## Calculated substitution energy and density of states near the Fermi level of point defects in crystals that contain scandium

For 11 point defects in crystals that contain scandium, we calculated the substitution energy and density of states near the Fermi level with PBEsol in Quantum ESPRESSO 7.5, and the results are collected in the table below.

| crystal | crystal structure | defect | substitution energy (eV) | DOS within 0.4 eV of the Fermi level (states/eV per atom) |
|---|---|---|---|---|
| ScAg | CsCl type | Au-doped, cell of 32 atoms | -1.10 | 1.00 |
| ScHf5 | P-62m | Nb-doped, cell of 36 atoms | 0.70 | 0.87 |
| Sc3Ta3Al2N2 | Amm2 | Zn-doped, cell of 30 atoms | 0.27 | 0.57 |
| ScNbSi4 | I4/mmm | Mo-doped, cell of 24 atoms | 0.91 | 0.56 |
| ScAl2 | cubic Laves | Mg-doped, cell of 24 atoms | 1.35 | 0.51 |
| Sc3AlN | Pm-3m | Sb-doped, cell of 35 atoms | -0.82 | 0.47 |
| Sr2Sc2As2C | P-6m2 | Ge-doped, cell of 28 atoms | -1.70 | 0.45 |
| ScMnO3 | P6_3cm | Zr-doped, cell of 30 atoms | 0.31 | 0.21 |
| ScTaN2 | P6_3/mmc | O-doped, cell of 32 atoms | -0.77 | 0.21 |
| YSc2N3 | P-3m1 | Hf-doped, cell of 24 atoms | -0.75 | 0.09 |
| ScN | rock salt | Sn-doped, cell of 32 atoms | 4.87 | 0.07 |

For these crystals, knowing the density of states near the Fermi level gives little indication of the substitution energy. At 4.87 eV, the substitution energy of Sn-doped ScN is the highest in the table. That of Ge-doped Sr2Sc2As2C, -1.70 eV, is the lowest. The defects are neutral, and their energies refer to atoms exchanged with the pure elements.